Point defects in crystals that contain indium: maximum shift of a host atom, defect formation energy and outward shift of the neighbours

For 7 point defects in crystals that contain indium, the maximum shift of a host atom, defect formation energy and outward shift of the neighbours below were calculated with PET-MAD-S 1.6 in UPET.

```
crystal	crystal structure	defect	max. shift of a host atom (Å)	defect formation energy (eV)	mean outward shift of neighbours (Å)
AlGaIn2Sb4	P-4m2	In-on-Ga antisite, cell of 32 atoms	0.127	-0.037	0.1
Ga2InAs2P	Imm2	Ga-on-P antisite, cell of 30 atoms	0.079	1.991	0.0
Li2InAg	F-43m	Ag vacancy, cell of 31 atoms	0.061	0.954	0.0
KGa2In2	I4/mmm	Ga-on-In antisite, cell of 25 atoms	0.122	0.176	-0.1
Ga6InSb5As2	R3m	As-on-Sb antisite (site 2 of 5), cell of 42 atoms	0.144	-0.307	-0.1
AlGaIn5N7	R3m	Al-on-In antisite (site 3 of 5), cell of 42 atoms	0.245	-2.975	-0.2
GaIn4As5	R3m	In vacancy (site 2 of 4), cell of 29 atoms	0.309	3.910	-0.3
```

- The highest defect formation energy belongs to the In vacancy in GaIn4As5, at 3.910 eV, and the lowest defect formation energy to the Al-on-In antisite in AlGaIn5N7, at -2.975 eV.
- The maximum shift of a host atom gives no clear guide to the defect formation energy here.
- Averaged over the 3 crystals that contain arsenic, the defect formation energy is 1.865 eV, against -0.471 eV for the others.

All defects are neutral. Their energies refer to atoms exchanged with the pure elements.